### Crystals that contain oxygen: minimum direct gap and volume per atom from calculations

The table below lists 9 crystals that contain oxygen with their minimum direct gap and volume per atom. All of these values come from r2SCAN calculations run in VASP 6.6.1.

| crystal | structure | minimum direct gap (eV) | volume per atom (Å³) |
|---|---|---|---|
| Li8SiSnO8 | Amm2 | 4.09 | 9.7 |
| BaLi2Ta2O7 | I4/mmm | 3.04 | 12.0 |
| Si3GeO8 | Pmmm | 4.87 | 8.2 |
| HfSi2GeO8 | C2 | 5.25 | 16.5 |
| SrZrO3 | Pnma | 4.28 | 13.9 |
| Nb2O5 | C2/c | 3.17 | 12.1 |
| MgZn3O4 | Pmm2 | 1.71 | 11.8 |
| ScTaGe2O6 | Amm2 | 3.54 | 13.4 |
| LuAlO3 | R32 | 4.96 | 11.0 |

Of all the crystals here, HfSi2GeO8 has the largest minimum direct gap, at 5.25 eV, and MgZn3O4 has the smallest, at 1.71 eV. In this table there is no clear connection between the volume per atom and the minimum direct gap.